For 14 films with (010) faces, the band gap and ionisation energy were calculated with r2SCAN, using the unnamed code, and are listed in the table.

```
crystal        crystal structure                    film  band gap (eV)  ionisation energy (eV)
Sc2InN3(010)                Immm                   6.9 Å           1.54                   4.124
MgZnO2(010)                 C2/m                   7.5 Å           1.35                   4.912
Ga2HgSe2(010)                  –  9 Å, Se at the surface           1.09                   5.146
Sc4AlN5(010)                Immm                   8.9 Å           0.77                   3.795
HfO2(010)                   Pnma                   8.2 Å           4.37                   7.390
Zn2SiO4(010)                Pbam                  14.0 Å           2.60                   5.785
Ba3MoO6(010)                C2/m                   6.0 Å           2.93                   4.342
TaVO5(010)                P2_1/m                   5.6 Å           2.44                   7.238
NbGaO4(010)                 P2/c                  16.7 Å           3.35                   7.715
CaF2(010)                   Pnma                   8.9 Å           7.27                   7.957
SnSiO4(010)                 Cmmm                  16.3 Å           2.22                   7.418
Y2Hf2O7(010)                C2/m                   9.4 Å           4.10                   5.936
SiSn(010)                     Cm         4.2 Å, H-capped           2.04                   5.085
HgP4(010)                 P2_1/c                   7.8 Å           0.63                   5.085
```

As a rule, the ionisation energy is higher where the band gap is larger, though the trend is not strict. One exception is Ba3MoO6(010). Its band gap of 2.93 eV is larger than the 1.09 eV of Ga2HgSe2(010), but its ionisation energy, 4.342 eV, is lower than that of Ga2HgSe2(010), 5.146 eV. The band gap ranges from 0.63 eV for HgP4(010) to 7.27 eV for CaF2(010).